Table of minimum direct gap and volume per atom for crystals of space group C2/c

The minimum direct gap and volume per atom shown here were obtained from PBEsol calculations in VASP 6.6.1 for 9 crystals of space group C2/c. The mean atomic mass was not calculated in the runs. It was worked out from the chemical formula.

| crystal | minimum direct gap (eV) | volume per atom (Å³) | mean atomic mass (u) |
|---|---|---|---|
| Au2GeO2 | 0.91 | 15.6 | 100 |
| K2Sn2Se5 | 1.14 | 29.8 | 79 |
| Cu2GeO2 | 1.34 | 12.4 | 46 |
| Ag2GeO2 | 1.39 | 15.0 | 64 |
| AlGa2N3 | 1.45 | 9.0 | 35 |
| AlAuO3 | 1.63 | 11.3 | 54 |
| SnSiO4 | 2.59 | 18.0 | 35 |
| Al4CdO7 | 3.20 | 12.2 | 28 |
| SrAl4O7 | 3.80 | 13.1 | 26 |

- SrAl4O7 came out with the largest minimum direct gap, 3.80 eV, and Au2GeO2 with the smallest minimum direct gap, 0.91 eV.
- Crystals with a higher mean atomic mass tended to have a smaller minimum direct gap.
- Ag2GeO2 and Cu2GeO2 went against this. With 64 u, Ag2GeO2 had a higher mean atomic mass than Cu2GeO2, which had 46 u. Even so, the minimum direct gap of Ag2GeO2, 1.39 eV, was larger than that of Cu2GeO2, 1.34 eV.
- The mean minimum direct gap was 1.21 eV for the 3 crystals that contain germanium and 2.30 eV for the remaining ones.
- Going down the group in the series Cu2GeO2 1.34 eV, Ag2GeO2 1.39 eV, Au2GeO2 0.91 eV, the minimum direct gap neither rose nor fell all the way.